### Mean nearest-neighbour distance and Fermi velocity for a set of crystals that contain silicon

The table lists the mean nearest-neighbour distance and Fermi velocity of 6 crystals that contain silicon, calculated with LDA in GPAW.

```
crystal     structure  mean nearest-neighbour distance (Å)  mean Fermi velocity (×10⁵ m/s)
SiSnAs2          P3m1                                2.503                            5.66
CoSi2        fluorite                                2.289                            7.66
CoSiGe   half-Heusler                                2.345                            6.65
TaVSi2           Pmmm                                2.518                            5.24
CaHfSi2          Amm2                                2.590                            4.59
Si2GeC            R3m                                2.016                            8.40
```

Sorted by mean nearest-neighbour distance, the crystals appear in the reverse of their order by Fermi velocity, without exception. The highest Fermi velocity is found for Si2GeC, the lowest Fermi velocity for CaHfSi2.